The density, minimum optical phonon frequency and maximum zone-centre phonon frequency without LO shift of crystals of space group P6_3mc

This table gives the density, minimum optical phonon frequency and maximum zone-centre phonon frequency without LO shift of 13 crystals of space group P6_3mc. The figures were calculated, using PET-OMat-S within UPET.

```
crystal,density (g/cm³),min. optical phonon at Γ (cm⁻¹),"max. phonon at Γ, no LO shift (cm⁻¹)"
VAlC2,3.58,121.3,859
RuBC,8.06,-128.3,820
Li6MnO4,2.49,-172.1,726
Hf2MoC3,9.24,47.9,678
Ga5C3N,5.87,47.9,662
AgGeN,7.29,-49.4,528
ScAuC,9.17,66.0,454
SiGe3,4.47,53.2,381
ScTaFe4,9.16,78.7,336
CuS,4.50,22.0,315
SiSn3,4.94,30.9,312
LiMgSb,3.44,55.3,267
SiPb3,7.35,11.3,264
```

For the minimum optical phonon frequency, the extremes are VAlC2 (121.3 cm⁻¹) and Li6MnO4 (-172.1 cm⁻¹), the former being the highest and the latter the lowest. We find no clear pattern linking the density to the minimum optical phonon frequency in this set. Down the group, the minimum optical phonon frequency falls steadily: SiGe3 53.2 cm⁻¹, SiSn3 30.9 cm⁻¹, SiPb3 11.3 cm⁻¹.

A word on the signs in the table: any negative frequency should be read as imaginary, which tells us the structure is unstable in this form.